### Calculated band gap and formation energy for crystals of space group P-42m

The table lists the band gap and formation energy of 15 crystals of space group P-42m, calculated with PBEsol in Quantum ESPRESSO 7.5. Mean atomic masses come from the chemical formulas, not from the calculations.

```
crystal     band gap (eV)  formation energy (eV/atom)  mean atomic mass (u)
B4As2PN               0.3                      -0.044                    30
Ga5InAs2N8            0.0                      -0.034                    45
Al2GaSbN4             0.0                      -0.475                    38
Ga4AsPN2              0.0                      -0.202                    52
YAl2GaN4              1.8                      -1.128                    34
Al4As2PN              0.0                      -0.524                    38
Zn5CdSb4              0.0                       0.185                    93
Mg5CdSb4              0.0                      -0.183                    72
In4As2PN              0.0                      -0.039                    82
AlGa2SbN4             0.0                      -0.254                    43
Y6AlInN8              0.6                      -1.280                    49
Co8GeN                0.0                       0.321                    56
Ga4As2PN              0.0                      -0.220                    59
Li2NbAgS4             2.1                      -0.924                    43
ScGa2InN4             1.8                      -0.683                    44
```

At 0.321 eV/atom, the formation energy of Co8GeN is the highest in the table. That of Y6AlInN8, at -1.280 eV/atom, is the lowest. Where the formation energy is higher, the band gap is usually smaller. B4As2PN runs against this: its formation energy is higher than that of Al4As2PN (-0.044 eV/atom against -0.524 eV/atom), yet its band gap is larger (0.3 eV against 0.0 eV).